**Table of volume per atom, formation energy and density for crystals of three elements**

The table lists the volume per atom, formation energy and density of 10 crystals of three elements, as calculated with PBEsol in Quantum ESPRESSO. The mean atomic mass is given by the formula of each crystal and does not come from the calculations.

```
crystal,structure,volume per atom (Å³),formation energy (eV/atom),density (g/cm³),mean atomic mass (u)
CaFeH3,cubic perovskite,8.3,-0.4039,3.96,20
CuPdSn2,P3m1,19.0,-0.3107,8.92,102
KAlF4,P4/mbm,13.1,-3.3620,2.99,24
Rh4SnAs,R-3m,16.6,-0.2574,10.11,101
Nb6InCd,Pm-3,18.0,0.0777,9.04,98
Al3InN4,P3m1,11.6,-1.0500,4.49,31
Au6HgSn,R-3m,18.2,0.0047,17.15,188
GaTlSb2,P4/mmm,25.8,0.1042,8.33,129
NbWSi4,Cmme,13.9,-0.5121,7.76,65
MgGeN2,R-3m,9.5,-0.5075,5.48,31
```

The largest volume per atom in the table belongs to GaTlSb2, at 25.8 Å³, and the smallest to CaFeH3, at 8.3 Å³. In most cases, the crystals with a larger volume per atom are also those with a higher mean atomic mass.

An exception is found in KAlF4 and MgGeN2: although the volume per atom of KAlF4 is larger (13.1 Å³ against 9.5 Å³), its mean atomic mass is lower than that of MgGeN2 (24 u against 31 u). For Nb6InCd and Au6HgSn, the volume per atom is nearly equal (18.0 Å³ and 18.2 Å³), while the mean atomic mass differs markedly (98 u and 188 u).